# Calculated maximum gap near the Fermi level and change in volume per atom of cadmium-doped crystals

For 13 cadmium-doped crystals, the maximum gap near the Fermi level and change in volume per atom were calculated with LDA in VASP and are given in the table.

<table>
<tr><th>crystal</th><th>crystal structure</th><th>defect</th><th>max. gap near the Fermi level (eV)</th><th>change in volume (%)</th></tr>
<tr><td>AlGaIn2As4</td><td>Pmm2</td><td>Cd-doped, cell of 32 atoms</td><td>0.289</td><td>1.043</td></tr>
<tr><td>Al2SbAs</td><td>R3m</td><td>Cd-doped, cell of 28 atoms</td><td>0.604</td><td>0.648</td></tr>
<tr><td>AlCuO2</td><td>R-3m</td><td>Cd-doped, cell of 28 atoms</td><td>1.242</td><td>2.655</td></tr>
<tr><td>InAlSb2</td><td>R3m</td><td>Cd-doped, cell of 28 atoms</td><td>0.424</td><td>0.563</td></tr>
<tr><td>Al4AsP3</td><td>Amm2</td><td>Cd-doped, −1.2% biaxial strain in the (001) plane, cell of 32 atoms</td><td>1.065</td><td>1.117</td></tr>
<tr><td>Al2GaP3</td><td>P3m1</td><td>Cd-doped, cell of 24 atoms</td><td>1.154</td><td>1.522</td></tr>
<tr><td>CaLi6Cl8</td><td>Fm-3m</td><td>Cd-doped, cell of 30 atoms</td><td>3.630</td><td>4.987</td></tr>
<tr><td>AlGa2InO6</td><td>R3</td><td>Cd-doped, cell of 40 atoms</td><td>2.729</td><td>0.321</td></tr>
<tr><td>ScIn3O6</td><td>R3</td><td>Cd-doped, cell of 40 atoms</td><td>2.118</td><td>0.426</td></tr>
<tr><td>GaIn5P6</td><td>Pm</td><td>Cd-doped, cell of 24 atoms</td><td>0.554</td><td>-0.303</td></tr>
<tr><td>NaNbO3</td><td>R3c</td><td>Cd-doped, cell of 40 atoms</td><td>2.340</td><td>-0.147</td></tr>
<tr><td>Ga3InO6</td><td>R3</td><td>Cd-doped, cell of 40 atoms</td><td>2.005</td><td>2.545</td></tr>
<tr><td>AlIn3O6</td><td>R3</td><td>Cd-doped, cell of 40 atoms</td><td>1.735</td><td>0.595</td></tr>
</table>

The largest maximum gap near the Fermi level in the table belongs to Cd-doped CaLi6Cl8 (3.630 eV), the smallest to Cd-doped AlGaIn2As4 (0.289 eV). Here change in volume per atom and maximum gap near the Fermi level vary without a clear connection. For the 3 crystals that contain arsenic, the mean maximum gap near the Fermi level is 0.653 eV, against 1.793 eV for the others.